# Calculated mean nearest-neighbour distance, density and formation energy of crystals of space group P-1

For 8 crystals of space group P-1, the mean nearest-neighbour distance, density and formation energy were calculated with SevenNet-l3i5 using SevenNet, and the results are collected below.

```
crystal     mean nearest-neighbour distance (Å)  density (g/cm³)  formation energy (eV/atom)
YSc2In2N5                                  2.29            6.180                     -0.9911
AgPbF6                                     2.10            4.730                     -1.6616
AgSnF6                                     2.02            4.321                     -1.9955
NaLiCu2O4                                  1.95            4.188                     -1.0283
Li2BiAsF12                                 1.92            3.930                     -2.3130
AgGeF6                                     1.87            4.282                     -1.9678
AgSiF6                                     1.77            3.927                     -2.4014
RbInBP2HO9                                 1.58            3.562                     -2.1128
```

Values of formation energy range from -2.4014 eV/atom for AgSiF6 to -0.9911 eV/atom for YSc2In2N5. In most cases, the higher the density, the higher the formation energy. AgSnF6 runs against this trend: its density is higher than that of NaLiCu2O4 (4.321 g/cm³ against 4.188 g/cm³), yet its formation energy is lower (-1.9955 eV/atom against -1.0283 eV/atom). For the 5 crystals that contain fluorine, the mean formation energy comes to -2.0679 eV/atom. The other crystals average -1.3774 eV/atom. The series AgSiF6 -2.4014 eV/atom, AgGeF6 -1.9678 eV/atom, AgSnF6 -1.9955 eV/atom, AgPbF6 -1.6616 eV/atom shows no steady trend in formation energy as the element moves down its group.